Poisson's ratio, elastic constant C11, bulk modulus and band gap across crystals with the rock-salt structure

We calculated Poisson's ratio, elastic constant C11, bulk modulus and band gap for 6 crystals with the rock-salt structure with TPSS, using VASP. The table gives the results.

```
crystal  Poisson's ratio  C11 (GPa)  bulk modulus (GPa)  band gap (eV)
KI                  0.26         21                 9.4           4.24
NaBr                0.24         38                18.1           4.43
NaCl                0.23         44                21.3           5.38
SnSe                0.27        134                52.0           0.00
ZrN                 0.25        563               258.3           0.00
HfN                 0.26        625               280.2           0.00
```

In most cases, the band gap decreases as the Poisson's ratio increases. One exception is KI compared with ZrN: its Poisson's ratio is higher (0.26 against 0.25), but its band gap is larger (4.24 eV against 0.00 eV).